# Outward shift of the neighbours, defect formation energy and maximum shift of a host atom: results for silicon vacancies

For 8 silicon vacancies, outward shift of the neighbours, defect formation energy and maximum shift of a host atom were calculated with PET-OMAD-S using UPET. The results are listed below.

```
crystal      crystal structure                                                defect  mean outward shift of neighbours (Å)  defect formation energy (eV)  max. shift of a host atom (Å)
Si7Ge6C                    R3m            Si vacancy (site 3 of 7), cell of 41 atoms                                 0.407                           0.8                          0.753
Si                    I4_1/amd                          Si vacancy, cell of 31 atoms                                 0.038                           1.2                          0.119
TiFe4Si3                P4/mmm            Si vacancy (site 3 of 3), cell of 31 atoms                                 0.033                           2.4                          0.083
Ni2Pd2Si3Ge                 Pm            Si vacancy (site 3 of 3), cell of 31 atoms                                 0.006                           1.5                          0.186
Ti2Si3Ge                    C2  Si vacancy (next to 5 Si and 5 Ti), cell of 35 atoms                                 0.006                           2.4                          0.084
Al8Si3C3                  C2/m            Si vacancy (7-fold site), cell of 27 atoms                                −0.199                           0.4                          0.406
Si7Sn                    P-4m2            Si vacancy (site 3 of 4), cell of 31 atoms                                −0.314                           3.3                          0.347
Si5Sn2C                   Cmm2            Si vacancy (site 1 of 3), cell of 31 atoms                                −0.317                           0.9                          0.570
```

Maximum shift of a host atom and defect formation energy tend to move in opposite directions: where maximum shift of a host atom is larger, defect formation energy is usually lower. The tendency does not hold for the Si vacancy in Si7Sn and the Si vacancy in Si. With maximum shift of a host atom values of 0.347 Å and 0.119 Å, the defect formation energy of the Si vacancy in Si7Sn is higher: 3.3 eV against 1.2 eV. The Si vacancy in Si7Ge6C has the largest maximum shift of a host atom, 0.753 Å, and the Si vacancy in TiFe4Si3 the smallest, 0.083 Å. Averaged over the 3 crystals that contain carbon, maximum shift of a host atom is 0.576 Å. Over the other crystals it is 0.164 Å. Only neutral defects are considered. The atoms involved are exchanged with the pure elements.